The band gap and energy above the bulk of single layers that contain tellurium

Calculations with r2SCAN+D3(BJ) in the unnamed plane-wave code supplied the band gap and energy above the bulk of the 13 single layers that contain tellurium shown in the table.

| crystal | band gap (eV) | energy above the bulk (J/m²) |
|---|---|---|
| MoTeS | 1.1 | 0.55 |
| Hf3TiTe8 | 0.0 | 0.33 |
| Bi2Sb2Te5Se | 0.9 | 0.31 |
| Bi5SbTe9 | 1.1 | 0.31 |
| InTe | 2.0 | 0.23 |
| InSbTe2Se | 0.8 | 0.33 |
| Zr2Te3Se | 0.0 | 0.36 |
| InGeTe3 | 1.3 | 0.28 |
| GaInTe2 | 1.8 | 0.24 |
| CuTe | 0.0 | 0.42 |
| ZrHf2Te2S4 | 0.8 | 0.29 |
| Ta5Te2 | 0.0 | 0.68 |
| Ga3In3Te4Se2 | 1.6 | 0.23 |

A larger band gap tends to go with a lower energy above the bulk, although not in every case. One departure from the trend concerns MoTeS and Hf3TiTe8. The band gap is 1.1 eV for MoTeS and 0.0 eV for Hf3TiTe8, while the energy above the bulk is 0.55 J/m² and 0.33 J/m² respectively, so the energy above the bulk of MoTeS is higher. Averaged over the 5 crystals that contain indium, the band gap is 1.5 eV, compared with 0.5 eV for the remaining entries.